Calculations with r2SCAN in the unnamed code gave the formation energy and mean nearest-neighbour distance shown below for 16 crystals of space group Pm-3m. No calculation is needed for the mean atomic mass, which follows from the formula.

```json
[
  {"crystal": "Na3LiH4", "mean atomic mass (u)": 9.99, "formation energy (eV/atom)": -0.292, "mean nearest-neighbour distance (Å)": 2.3237},
  {"crystal": "Li8Se3O", "mean atomic mass (u)": 25.70, "formation energy (eV/atom)": -1.445, "mean nearest-neighbour distance (Å)": 2.3164},
  {"crystal": "LaC6", "mean atomic mass (u)": 30.14, "formation energy (eV/atom)": 1.861, "mean nearest-neighbour distance (Å)": 1.5533},
  {"crystal": "Al3InN4", "mean atomic mass (u)": 31.47, "formation energy (eV/atom)": -0.803, "mean nearest-neighbour distance (Å)": 2.1245},
  {"crystal": "MgSc3O", "mean atomic mass (u)": 35.03, "formation energy (eV/atom)": -1.347, "mean nearest-neighbour distance (Å)": 2.4250},
  {"crystal": "Zn4Se3S", "mean atomic mass (u)": 66.31, "formation energy (eV/atom)": -0.553, "mean nearest-neighbour distance (Å)": 2.6284},
  {"crystal": "Sr3PbO4", "mean atomic mass (u)": 66.76, "formation energy (eV/atom)": -2.521, "mean nearest-neighbour distance (Å)": 2.5847},
  {"crystal": "Sr3GeO", "mean atomic mass (u)": 70.30, "formation energy (eV/atom)": -1.584, "mean nearest-neighbour distance (Å)": 2.7312},
  {"crystal": "Zn4TeSe3", "mean atomic mass (u)": 78.25, "formation energy (eV/atom)": -0.414, "mean nearest-neighbour distance (Å)": 2.7163},
  {"crystal": "Cd3PbS4", "mean atomic mass (u)": 84.08, "formation energy (eV/atom)": -0.669, "mean nearest-neighbour distance (Å)": 2.7964},
  {"crystal": "Li3TlTe3", "mean atomic mass (u)": 86.86, "formation energy (eV/atom)": -0.608, "mean nearest-neighbour distance (Å)": 3.0006},
  {"crystal": "La3GaO", "mean atomic mass (u)": 100.49, "formation energy (eV/atom)": -1.525, "mean nearest-neighbour distance (Å)": 2.7118},
  {"crystal": "Cd3PbSe4", "mean atomic mass (u)": 107.54, "formation energy (eV/atom)": -0.618, "mean nearest-neighbour distance (Å)": 2.9085},
  {"crystal": "Y4BiSb3", "mean atomic mass (u)": 116.24, "formation energy (eV/atom)": -1.349, "mean nearest-neighbour distance (Å)": 3.1178},
  {"crystal": "Cd8CuPt3", "mean atomic mass (u)": 129.01, "formation energy (eV/atom)": -0.184, "mean nearest-neighbour distance (Å)": 2.7219},
  {"crystal": "Cd3PbTe4", "mean atomic mass (u)": 131.85, "formation energy (eV/atom)": -0.398, "mean nearest-neighbour distance (Å)": 3.0986}
]
```

The mean nearest-neighbour distance ranges from 1.5533 Å for LaC6 to 3.1178 Å for Y4BiSb3. The mean atomic mass and the mean nearest-neighbour distance tend to rise together. Where the mean atomic mass is higher, the mean nearest-neighbour distance is mostly larger.

Compare Cd8CuPt3 and Li3TlTe3. The mean atomic mass is 129.01 u for Cd8CuPt3 and 86.86 u for Li3TlTe3, and the mean nearest-neighbour distance is 2.7219 Å for Cd8CuPt3 and 3.0006 Å for Li3TlTe3. The crystal with the higher mean atomic mass thus has the smaller mean nearest-neighbour distance, against the tendency. Likewise, La3GaO and Sr3GeO do not follow the tendency: although the mean atomic mass of La3GaO (100.49 u) is higher than that of Sr3GeO (70.30 u), the mean nearest-neighbour distance of La3GaO (2.7118 Å) is smaller than that of Sr3GeO (2.7312 Å). Series with one element exchanged down a group: Cd3PbS4 2.7964 Å, Cd3PbSe4 2.9085 Å, Cd3PbTe4 3.0986 Å. The mean nearest-neighbour distance rises at each step.